Each of the 8 gallium-doped crystals that contain selenium in this table has its substitution energy, distance to the site's neighbours and change in volume per atom given, calculated with PBE+D3(BJ) in VASP.

| crystal | crystal structure | defect | substitution energy (eV) | mean distance to neighbours (Å) | change in volume (%) |
|---|---|---|---|---|---|
| WMoSe3S | P3m1 | Ga-doped, cell of 36 atoms | 3.764 | 2.57 | 1.201 |
| NbWSe4 | P-6m2 | Ga-doped, cell of 24 atoms | 3.311 | 2.61 | 2.345 |
| TaNbTe2Se2 | P-6m2 | Ga-doped, cell of 24 atoms | 3.059 | 2.68 | 1.228 |
| TiSnSe4 | P3m1 | Ga-doped, cell of 24 atoms | 2.486 | 2.62 | −0.483 |
| Sn2SeS3 | P3m1 | Ga-doped, cell of 36 atoms | 0.887 | 2.50 | −2.929 |
| Sn3Se2S4 | P-3m1 | Ga-doped, cell of 36 atoms | 0.750 | 2.52 | −3.273 |
| PtSnSeS3 | Pm | Ga-doped, cell of 24 atoms | 0.246 | 2.51 | −4.371 |
| PtSnSe2S2 | Pm | Ga-doped, cell of 24 atoms | 0.185 | 2.54 | −3.970 |

Crystals with a higher substitution energy mostly have a larger change in volume per atom too. Compare Ga-doped WMoSe3S and Ga-doped NbWSe4. The substitution energy of Ga-doped WMoSe3S is higher, 3.764 eV against 3.311 eV, but its change in volume per atom is smaller: 1.201 % against 2.345 %. The substitution energy ranges from 0.185 eV for Ga-doped PtSnSe2S2 up to 3.764 eV for Ga-doped WMoSe3S. Averaged over the 5 crystals that contain tin, the substitution energy is 0.911 eV. Over the remaining ones it is 3.378 eV. All defects here are neutral. Their energies assume atoms are exchanged with the pure elements.